Calculated surface energy and mean nearest-neighbour distance for films with (10-10) faces

Calculated surface energy and mean nearest-neighbour distance for 10 films with (10-10) faces. Method EAM, program LAMMPS.

| crystal | crystal structure | film | surface energy (J/m²) | mean nearest-neighbour distance (Å) |
|---|---|---|---|---|
| AlNi(10-10) | R-3m | 7.0 Å | 1.779 | 2.4362 |
| NiPd(10-10) | R-3m | 5.4 Å | 1.725 | 2.5303 |
| NiCu2Ag(10-10) | P-3m1 | 6.9 Å | 1.219 | 2.5328 |
| CoAg(10-10) | NiAs type | 9.2 Å | 1.016 | 2.5587 |
| Al2Cu(10-10) | P-3m1 | 14.7 Å | 1.300 | 2.6160 |
| Ru(10-10) | hcp | 11.6 Å | 2.932 | 2.6495 |
| W2Mo(10-10) | CdI2 type | 15.4 Å | 2.987 | 2.7016 |
| TiAl(10-10) | P-3m1 | 5.1 Å | 1.076 | 2.7557 |
| ZrAl2(10-10) | P6_3/mmc | 13.7 Å | 1.165 | 2.7796 |
| Ti(10-10) | hcp | 7.6 Å | 1.363 | 2.8816 |

The highest surface energy belongs to W2Mo(10-10) (2.987 J/m²) and the lowest to CoAg(10-10) (1.016 J/m²). In this set, mean nearest-neighbour distance does not follow surface energy in any clear way.